Density and volume per atom of crystals of two elements

The table below lists the density and volume per atom of 9 crystals of two elements, calculated with PBE in VASP. The column for mean atomic mass came from the formula alone, not from the calculations.

| crystal | structure | mean atomic mass (u) | density (g/cm³) | volume per atom (Å³) |
|---|---|---|---|---|
| PdGe2 | R-3m | 83.89 | 8.0 | 17.4 |
| Mn3B4 | F-43m | 29.72 | 4.8 | 10.3 |
| AlO4 | P6/mmm | 18.20 | 2.9 | 10.3 |
| Al8N5 | Cm | 21.99 | 2.8 | 12.9 |
| CaHf3 | Cu3Au type | 143.89 | 9.8 | 24.5 |
| Rh3N | Cu3Au type | 80.68 | 10.4 | 12.8 |
| BO | rock salt | 13.40 | 3.0 | 7.3 |
| CsAg2 | P6/mmm | 116.22 | 5.2 | 37.1 |
| Sc3H2 | R-3c | 27.38 | 3.1 | 14.6 |

The volume per atom was largest for CsAg2 (37.1 Å³) and smallest for BO (7.3 Å³). As a tendency, a higher mean atomic mass went with a larger volume per atom in this table. Comparing Mn3B4 with Al8N5 gave an exception. Mn3B4 had a higher mean atomic mass, 29.72 u against 21.99 u, and still a volume per atom that was smaller, 10.3 Å³ against 12.9 Å³.